# Crystals that contain hafnium: mean nearest-neighbour distance and formation energy

The mean nearest-neighbour distance and formation energy of 10 crystals that contain hafnium are shown below. They were computed with VASP at the PBEsol level.

```
crystal	structure	mean nearest-neighbour distance (Å)	formation energy (eV/atom)
HfW2SnN4O4	Cm	1.927	-1.3705
Hf4TiO10	C2/m	2.122	-3.4637
ZrHfN	Pm	2.223	-1.4053
ZrHfN2	P2/m	2.244	-1.9825
Zr3Hf2CN4	R-3m	2.272	-1.8062
HfTi7Si8	Pmmm	2.624	-0.6013
Zr3HfPt4Ge4	P-43m	2.648	-1.0269
Zr3HfSe8	C2/m	2.667	-1.0855
Zr2HfS6	I4/mmm	2.668	-1.3265
HfNbAl6	Cmmm	2.725	-0.4068
```

The formation energy ranges from -3.4637 eV/atom for Hf4TiO10 to -0.4068 eV/atom for HfNbAl6. The table shows a tendency. The larger the mean nearest-neighbour distance, the higher the formation energy, in most cases. Compare ZrHfN2 and HfW2SnN4O4. The mean nearest-neighbour distance is 2.244 Å for ZrHfN2 and 1.927 Å for HfW2SnN4O4. The formation energy is -1.9825 eV/atom for ZrHfN2 and -1.3705 eV/atom for HfW2SnN4O4. So ZrHfN2 has the larger mean nearest-neighbour distance but the lower formation energy. The comparison of Zr2HfS6 with HfTi7Si8 also runs against the tendency. The mean nearest-neighbour distance of Zr2HfS6 is 2.668 Å, and that of HfTi7Si8 is 2.624 Å. The formation energy of Zr2HfS6, however, is lower, at -1.3265 eV/atom compared with -0.6013 eV/atom.